# Table of defect formation energy, maximum shift of a host atom and outward shift of the neighbours: point defects in crystals that contain molybdenum

The table below lists the defect formation energy, maximum shift of a host atom and outward shift of the neighbours of 8 point defects in crystals that contain molybdenum, all calculated with r2SCAN+D3(BJ)-ATM in the unnamed plane-wave code.

| crystal | crystal structure | defect | defect formation energy (eV) | max. shift of a host atom (Å) | mean outward shift of neighbours (Å) |
|---|---|---|---|---|---|
| W2Mo2TeS7 | P3m1 | Mo-on-W antisite (next to 6 S), cell of 36 atoms | -0.227 | 0.0 | 0.00 |
| OsMo3 | Pm-3n | Os-on-Mo antisite, cell of 32 atoms | 0.355 | 0.0 | -0.01 |
| ReMo3S8 | Pmm2 | S vacancy (site 1 of 4), cell of 23 atoms | 3.267 | 0.0 | -0.02 |
| MoS2 | P6_3/mmc | S-on-Mo antisite, cell of 24 atoms | 3.170 | 0.1 | 0.03 |
| W2Mo2TeSe7 | P3m1 | W vacancy (site 2 of 2), cell of 35 atoms | 5.061 | 0.1 | 0.03 |
| Mo2SeS3 | Pm | S vacancy (site 1 of 3), cell of 35 atoms | 3.349 | 0.1 | -0.01 |
| Mo2SBr2 | Cmcm | S vacancy (4-fold site), cell of 29 atoms | 3.386 | 0.2 | -0.04 |
| TaMoSe2S2 | P-6m2 | Se-on-Mo antisite, cell of 24 atoms | 5.214 | 0.2 | 0.11 |

Among the crystals listed, the Se-on-Mo antisite in TaMoSe2S2 has the highest defect formation energy, at 5.214 eV, while the Mo-on-W antisite in W2Mo2TeS7 has the lowest, at -0.227 eV. There is a general tendency for the maximum shift of a host atom to increase along with the defect formation energy, with some departures from it. A case that does not fit is the comparison of the S vacancy in ReMo3S8 (defect formation energy 3.267 eV, maximum shift of a host atom 0.0 Å) with the S-on-Mo antisite in MoS2 (defect formation energy 3.170 eV, maximum shift of a host atom 0.1 Å), where the higher defect formation energy is accompanied by a smaller maximum shift of a host atom. Of the crystals in the table, 3 contain selenium. Their mean defect formation energy is 4.541 eV, while that of the rest is 1.990 eV.

The defects are neutral, and their energies refer to atoms exchanged with the pure elements.